Results for crystals of three elements: density of states near the Fermi level and elastic constant C12

The table below lists the density of states near the Fermi level and elastic constant C12 of 8 crystals of three elements. All values were calculated with PBEsol in VASP.

| crystal | DOS within 0.2 eV of the Fermi level (states/eV per atom) | C12 (GPa) |
|---|---|---|
| LaMg2Al3 (P6/mmm) | 0.5 | 34.40 |
| InCu3O2 (R-3m) | 0.1 | 40.56 |
| CaPb2Bi2 (P-3m1) | 0.4 | 40.74 |
| NaFe2Sb2 (I4/mmm) | 0.5 | 70.95 |
| Sc3ZnC (Pm-3m) | 1.4 | 74.29 |
| ZrRuSb (half-Heusler) | 1.4 | 111.31 |
| WSi3C4 (P3m1) | 0.2 | 132.05 |
| Al3Ni4Sn (Im-3m) | 0.3 | 143.91 |

There is no clear connection here between the density of states near the Fermi level and the elastic constant C12. At 143.91 GPa, the elastic constant C12 of Al3Ni4Sn is the highest in this set, while LaMg2Al3 has the lowest elastic constant C12, 34.40 GPa.